### Calculated work function and mean nearest-neighbour distance for films with (110) faces

Here are work function and mean nearest-neighbour distance for 10 films with (110) faces. None of these are measured. They were calculated with PBEsol in VASP 6.6.1.

```
crystal         crystal structure                     film  work function (eV)  mean nearest-neighbour distance (Å)
Lu3Pb2Se5(110)                  –  10 Å, Pb at the surface                 3.2                                 2.78
Al(110)                       fcc                    5.7 Å                 4.1                                 2.78
FePt(110)                       –   8 Å, Fe at the surface                 5.1                                 2.61
FeNiPt2(110)                 Pmmm                    6.5 Å                 5.3                                 2.58
Al2CoNi(110)               P4/mmm                    6.0 Å                 4.9                                 2.42
FeCoNi(110)                  I4mm                    5.2 Å                 4.8                                 2.41
CoGe(110)               CsCl type                    8.2 Å                 4.7                                 2.41
MnFeNi(110)                  I4mm                    3.4 Å                 4.5                                 2.39
ZrAlC2(110)                P4/mmm                    6.8 Å                 4.3                                 2.16
HfC(110)                rock salt                    6.5 Å                 3.4                                 2.16
```

There is no clear link between mean nearest-neighbour distance and work function in these data. The work function ranges from 3.2 eV for Lu3Pb2Se5(110) to 5.3 eV for FeNiPt2(110).